**Table of Poisson's ratio, longitudinal speed of sound and density for crystals of space group P4/mmm**

Below, the Poisson's ratio, longitudinal speed of sound and density are listed for 10 crystals of space group P4/mmm. These values were obtained from calculations with LDA in SIESTA.

```json
[
  {"crystal": "Al2NiRh", "Poisson's ratio": 0.30, "longitudinal speed of sound (km/s)": 6.8, "density (g/cm³)": 7.356},
  {"crystal": "Mg3ZnO4", "Poisson's ratio": 0.21, "longitudinal speed of sound (km/s)": 8.6, "density (g/cm³)": 4.561},
  {"crystal": "RhW", "Poisson's ratio": 0.28, "longitudinal speed of sound (km/s)": 5.9, "density (g/cm³)": 16.719},
  {"crystal": "TaNbSi2", "Poisson's ratio": 0.32, "longitudinal speed of sound (km/s)": 5.6, "density (g/cm³)": 8.419},
  {"crystal": "Ba2GaSbO6", "Poisson's ratio": 0.22, "longitudinal speed of sound (km/s)": 6.5, "density (g/cm³)": 7.188},
  {"crystal": "Mg2ZnCdO4", "Poisson's ratio": 0.28, "longitudinal speed of sound (km/s)": 7.2, "density (g/cm³)": 5.857},
  {"crystal": "Ge2SeS", "Poisson's ratio": 0.20, "longitudinal speed of sound (km/s)": 5.2, "density (g/cm³)": 5.178},
  {"crystal": "Al2NiCu", "Poisson's ratio": 0.30, "longitudinal speed of sound (km/s)": 6.7, "density (g/cm³)": 6.152},
  {"crystal": "Al2NiRu", "Poisson's ratio": 0.26, "longitudinal speed of sound (km/s)": 7.1, "density (g/cm³)": 7.267},
  {"crystal": "Sr2TiNbO6", "Poisson's ratio": 0.26, "longitudinal speed of sound (km/s)": 7.9, "density (g/cm³)": 5.629}
]
```

- Where the Poisson's ratio is higher, the density is mostly higher too.
- An exception is seen with Al2NiRh and RhW: Al2NiRh has the higher Poisson's ratio (0.30 against 0.28), yet its density (7.356 g/cm³) is lower than that of RhW (16.719 g/cm³).
- Likewise, Mg2ZnCdO4 does not follow the tendency when set beside Ba2GaSbO6. At 0.28, its Poisson's ratio is higher than the 0.22 of Ba2GaSbO6, while its density (5.857 g/cm³) is lower than that of Ba2GaSbO6 (7.188 g/cm³).
- The highest density in the table is found for RhW (16.719 g/cm³), and the lowest for Mg3ZnO4 (4.561 g/cm³).